The 8 crystals of space group R-3c in the table below were treated with AM05 in Quantum ESPRESSO 7.5, and their calculated minimum direct gaps are listed. All calculations were carried out on structures relaxed beforehand with PBEsol. It should be borne in mind that the mean atomic mass is determined by the formula and not by the calculations.

| crystal | mean atomic mass (u) | minimum direct gap (eV) |
|---|---|---|
| MgCO3 | 17 | 5.62 |
| CaCO3 | 20 | 5.12 |
| Al2O3 | 20 | 6.01 |
| ZnCO3 | 25 | 4.63 |
| Sc2O3 | 28 | 4.32 |
| YAlO3 | 33 | 5.11 |
| CdCO3 | 34 | 3.78 |
| TiHgO3 | 59 | 1.39 |

In general, the minimum direct gap tends to be smaller where the mean atomic mass is higher. This tendency is not without exceptions. Al2O3 has a higher mean atomic mass than MgCO3 (20 u against 17 u), yet its minimum direct gap is larger (6.01 eV against 5.62 eV). At 6.01 eV, the minimum direct gap of Al2O3 is the largest in the set. The smallest value, 1.39 eV, belongs to TiHgO3.